The rows hold 14 crystals of space group Pmmm. Their mean nearest-neighbour distance and formation energy are calculated values, obtained with PBE in VASP.

| crystal | mean nearest-neighbour distance (Å) | formation energy (eV/atom) |
|---|---|---|
| ZrGeO4 | 1.9908 | −2.40 |
| TaW3O8 | 1.9998 | −2.01 |
| Sc6AlInN8 | 2.1928 | −1.48 |
| CaCuSO | 2.2608 | −1.19 |
| HfTaSi2 | 2.6585 | −0.33 |
| ScTaH2 | 1.9406 | −0.28 |
| NbVW2Si4Ge4 | 2.6491 | −0.21 |
| Li2In3Sn2Pb | 3.2363 | −0.14 |
| ZrWSi2 | 2.6404 | −0.14 |
| CoCuPt2 | 2.6560 | −0.11 |
| SiGeSn2Se8 | 2.6127 | −0.03 |
| TiTaCu2 | 2.7183 | 0.05 |
| AlInBi2 | 3.0846 | 0.14 |
| Mn2HgSn | 2.9025 | 0.28 |

The largest mean nearest-neighbour distance belongs to Li2In3Sn2Pb (3.2363 Å), and the smallest mean nearest-neighbour distance to ScTaH2 (1.9406 Å). Crystals with a larger mean nearest-neighbour distance tend to have a higher formation energy. HfTaSi2 breaks the tendency. With 2.6585 Å, its mean nearest-neighbour distance is larger than the 2.6127 Å of SiGeSn2Se8. Its formation energy of −0.33 eV/atom is lower than the −0.03 eV/atom of SiGeSn2Se8.